Each row gives minimum optical phonon frequency, isotopically pure lattice thermal conductivity at 300 K and mean nearest-neighbour distance for one of 6 crystals of two elements. The values come from PBEsol calculations in the unnamed code.

```
crystal,min. optical phonon at Γ (cm⁻¹),"lattice thermal conductivity at 300 K, single isotopes (W/(m K))",mean nearest-neighbour distance (Å)
Si7Ge (R3m),75.01,63.65,2.3560
SiGe5 (Imm2),76.00,43.27,2.4183
Ga2Ru (Fddd),79.03,8.22,2.5525
GaN (R3m),87.02,209.60,1.9469
RhAs2 (P2_1/c),99.07,28.61,2.4321
CaF2 (fluorite),249.02,8.82,2.3472
```

The isotopically pure lattice thermal conductivity at 300 K and the mean nearest-neighbour distance tend to move in opposite directions in this table. SiGe5 and CaF2 go against this tendency. SiGe5 has the higher isotopically pure lattice thermal conductivity at 300 K of the two (43.27 W/(m K) against 8.82 W/(m K)). Yet its mean nearest-neighbour distance is larger: 2.4183 Å against 2.3472 Å. The mean nearest-neighbour distance ranges from 1.9469 Å for GaN to 2.5525 Å for Ga2Ru.